### Table of crystals of two elements with Drude plasma energy and formation energy

Each row of the table is one of 16 crystals of two elements. The columns give the Drude plasma energy and formation energy. These are results of PBEsol calculations in VASP.

\begin{tabular}{lrr}
\hline
crystal & Drude plasma energy (eV) & formation energy (eV/atom) \\
\hline
RuO2 (rutile) & 3.65 & -1.1559 \\
RhO2 (rutile) & 3.75 & -0.9465 \\
LaAu (Cmcm) & 4.04 & -0.7939 \\
CoMo2 (I4/mcm) & 4.21 & -0.0023 \\
NiS (NiAs type) & 4.67 & -0.3851 \\
FeCo (R-3m) & 5.91 & 0.0776 \\
Fe3Pt (Cu3Au type) & 6.18 & -0.0403 \\
TiW4 (Fmmm) & 6.51 & -0.0349 \\
SrBi3 (Cu3Au type) & 6.58 & -0.4889 \\
NiRu2 (I4/mmm) & 6.73 & 0.1294 \\
AlCu (P3m1) & 6.94 & -0.0282 \\
TaW3 (P4/mmm) & 7.25 & -0.0919 \\
Ta3Mo2 (I4/mmm) & 7.27 & -0.1657 \\
Ag2Bi (R-3m) & 7.30 & 0.1615 \\
PtRu3 (Pmmm) & 8.09 & 0.0472 \\
Al3In (Cu3Au type) & 11.95 & 0.1338 \\
\hline
\end{tabular}

The highest Drude plasma energy in the table belongs to Al3In, at 11.95 eV. The lowest belongs to RuO2, at 3.65 eV. The Drude plasma energy and the formation energy tend to rise together. There may be exceptions. Not every pair follows the trend. For Ta3Mo2, the Drude plasma energy is 7.27 eV and the formation energy is -0.1657 eV/atom. For FeCo, they are 5.91 eV and 0.0776 eV/atom. So Ta3Mo2 has the higher Drude plasma energy but the lower formation energy.